Below you'll find elastic constant C44, transverse speed of sound, elastic constant C11 and elastic constant C33 for 14 crystals that contain silver. These are calculated values (MACE-MPA-0, run in MACE).

| crystal | structure | C44 (GPa) | transverse speed of sound (km/s) | C11 (GPa) | C33 (GPa) |
|---|---|---|---|---|---|
| Ni3Ag2 | R-3m | 30.9 | 2.19 | 229.8 | 212.20 |
| Cu3Ag3Sn2 | P-6m2 | 27.0 | 1.57 | 97.1 | 126.98 |
| AlCuAg2 | P3m1 | 33.5 | 2.00 | 123.0 | 161.16 |
| LaAl3Ag2 | P6/mmm | 49.4 | 2.70 | 127.8 | 169.87 |
| Hf12CoAgBi4 | P-62m | 67.6 | 1.87 | 174.6 | 132.02 |
| NaAg7O4 | R-3m | 4.4 | 0.73 | 53.7 | 67.54 |
| NiAgPt2 | R-3m | 45.7 | 2.01 | 314.2 | 267.65 |
| Li4ZnAg2Si | R3m | 21.0 | 2.36 | 103.4 | 107.02 |
| In2Ag3Sn | P4/mmm | 2.2 | 0.75 | 64.6 | 63.87 |
| NiAg9 | P-6m2 | 23.8 | 1.73 | 131.0 | 146.74 |
| La2TlCdAg4 | P4/mmm | 15.4 | 1.24 | 72.5 | 68.26 |
| Ca2GaAgTe4 | I-42m | 5.7 | 1.19 | 38.8 | 32.85 |
| Co3AgW2 | R-3m | 90.0 | 2.64 | 382.4 | 334.82 |
| In5Cu6Ag | P3m1 | 3.2 | 0.80 | 67.3 | 86.18 |

The highest transverse speed of sound here belongs to LaAl3Ag2, at 2.70 km/s. The lowest transverse speed of sound belongs to NaAg7O4, at 0.73 km/s. Going up in elastic constant C33, the transverse speed of sound mostly goes up as well: a higher elastic constant C33 tends to come with a higher transverse speed of sound. AlCuAg2 and Li4ZnAg2Si go against it. The elastic constant C33 of AlCuAg2 is higher than that of Li4ZnAg2Si (161.16 GPa and 107.02 GPa), but the transverse speed of sound of AlCuAg2 is lower: 2.00 km/s compared with 2.36 km/s.